# Table of calculated mean nearest-neighbour distance and density: crystals of four elements

The table collects the calculated mean nearest-neighbour distance and density of 16 crystals of four elements, obtained with vdW-DF-cx as implemented in SIESTA 5.4.2. The mean atomic mass is not a result of the calculations but follows directly from the chemical formula.

```
crystal	structure	mean nearest-neighbour distance (Å)	density (g/cm³)	mean atomic mass (u)
Cs2NaLaCl6	P4/mmm	2.90	3.09	64.0
HgSnPb3S5	I4mm	2.79	7.29	110.1
CoAgPdSn	Pm	2.71	10.28	98.0
NiPdPtRu	Pmmm	2.67	14.16	115.3
HfPd4Te5Se5	P3m1	2.67	7.75	109.1
Hf2TiNbSi4	Pmmm	2.63	7.81	76.3
TaVSi2Ge2	C2	2.56	8.17	72.2
CoNi2PtSi4	Pm	2.31	7.87	60.5
WMoN2Cl2	P-6m2	2.29	7.72	63.1
HfTiCN	P3m1	2.20	9.56	63.1
Sr2HfTiO6	Fm-3m	2.14	6.44	49.8
AlAuNCl	R3m	2.11	5.90	68.4
ZnGa4CdO8	F-43m	2.02	6.18	41.8
ScGa2InO6	R3	1.99	5.88	39.5
NbCuSe2O7	Cmcm	1.86	4.93	38.8
Y2AsPO8	I-4m2	1.75	4.52	34.3
```

In most cases, the mean atomic mass is higher where the mean nearest-neighbour distance is larger. Counter to the trend, CoNi2PtSi4 shows a mean atomic mass of 60.5 u, which is lower than the 68.4 u found for AlAuNCl, even though CoNi2PtSi4 has the larger mean nearest-neighbour distance (2.31 Å against 2.11 Å).